We calculated the formation energy, band gap and mean nearest-neighbour distance of 8 crystals that contain silver with r2SCAN+D3(BJ)+SOC, using the unnamed code, and collected the results in the table below. The mean atomic mass in the table comes straight from the formula, not from the calculations.

| crystal | structure | formation energy (eV/atom) | mean atomic mass (u) | band gap (eV) | mean nearest-neighbour distance (Å) |
|---|---|---|---|---|---|
| Cs2InAgF6 | Fm-3m | -2.66 | 60 | 2.7 | 2.338 |
| Cs2InAgCl6 | Fm-3m | -1.74 | 70 | 1.6 | 2.779 |
| AgBr | zinc blende | -0.50 | 94 | 1.4 | 2.684 |
| AgBr | rock salt | -0.57 | 94 | 1.2 | 2.869 |
| Cs2InAgBr6 | Fm-3m | -1.54 | 97 | 0.7 | 2.941 |
| AgBr | CsCl type | -0.40 | 94 | 0.6 | 3.060 |
| Al7Ag | Cmmm | 0.03 | 37 | 0.0 | 2.779 |
| Cs2InAgI6 | Fm-3m | -1.25 | 125 | 0.0 | 3.189 |

Crystals with a larger band gap tend to have a smaller mean nearest-neighbour distance, though not in every case. For Cs2InAgBr6 against Al7Ag it works the other way: the larger band gap belongs to Cs2InAgBr6 (0.7 eV against 0.0 eV), but the mean nearest-neighbour distance of Cs2InAgBr6 is larger (2.941 Å against 2.779 Å).

Whether all of these crystals can be made is not something these calculations show, and a few exist only on paper.